Computed values of mean nearest-neighbour distance and surface energy for films that contain cobalt

Calculations with MACE-MPA-0 in MACE 0.3.16 were carried out for 12 films that contain cobalt, and the resulting mean nearest-neighbour distance and surface energy are tabulated below.

| crystal | crystal structure | film | mean nearest-neighbour distance (Å) | surface energy (J/m²) |
|---|---|---|---|---|
| NaCoO2(11-20) | R-3m | 7.3 Å | 1.99 | 0.987 |
| FeCoB(010) | Pbcm | 10.1 Å | 2.06 | 3.251 |
| FeCoAs2(100) | Pmn2_1 | 10.2 Å | 2.29 | 1.316 |
| MnCoSi(001) | Pnma | 10.2 Å | 2.32 | 2.226 |
| CoNiGe2(010) | Pmc2_1 | 17.9 Å | 2.35 | 1.828 |
| CoGe2(10-10) | CdI2 type | 13.1 Å | 2.35 | 0.402 |
| Co3Ge2(11-20) | P-6m2 | 7.8 Å | 2.35 | 1.450 |
| CoRu(001) | Cmcm | 9.8 Å | 2.42 | 2.561 |
| FeCo(110) | CsCl type | 5.9 Å | 2.43 | 2.376 |
| Al5CoNi(010) | Cm | 4.2 Å | 2.44 | 1.334 |
| CoTe2(010) | Pnnm | 9.4 Å | 2.51 | 0.339 |
| CoPd(10-10) | NiAs type | 9.2 Å | 2.53 | 1.474 |

The surface energy and the mean nearest-neighbour distance appear to vary independently of each other in this set. Of the crystals listed, CoPd(10-10) has the largest mean nearest-neighbour distance (2.53 Å), while NaCoO2(11-20) has the smallest mean nearest-neighbour distance (1.99 Å).